Listed below are the Poisson's ratio, transverse speed of sound, Young's modulus and volume per atom of 8 crystals of four elements, as calculated with PET-OMat-S using UPET 0.3.1.

| crystal | structure | Poisson's ratio | transverse speed of sound (km/s) | Young's modulus (GPa) | volume per atom (Å³) |
|---|---|---|---|---|---|
| ZnRhIrGe | F-43m | 0.3896 | 1.89 | 127 | 14.09 |
| TiNb2Cu6Pt | P4mm | 0.3562 | 2.21 | 127 | 13.99 |
| MgSiSbAs | I2_12_12_1 | 0.3015 | 2.43 | 58 | 27.30 |
| Nb4BP2N | P-6m2 | 0.2835 | 3.86 | 261 | 13.99 |
| Li2AlPTe | P4/mmm | 0.2777 | 2.55 | 56 | 19.68 |
| AlGa2AsN2 | Imm2 | 0.2571 | 3.59 | 164 | 14.70 |
| ZrTaV2Si8 | C222 | 0.2189 | 4.37 | 269 | 14.30 |
| ZrHfAl4C5 | R3m | 0.2148 | 4.85 | 315 | 12.02 |

Where the Poisson's ratio is higher, the transverse speed of sound is mostly lower. This trend is not followed by Nb4BP2N and Li2AlPTe. For Nb4BP2N, the Poisson's ratio is 0.2835 and the transverse speed of sound is 3.86 km/s, while for Li2AlPTe they are 0.2777 and 2.55 km/s. Thus the Poisson's ratio of Nb4BP2N is higher, but its transverse speed of sound is higher. Averaged over the 3 crystals that contain aluminium, the Poisson's ratio is 0.2499. For the other crystals, the average is 0.3099. It should be kept in mind that these calculations give no indication of whether all of the crystals can be prepared. Some of them exist only on paper.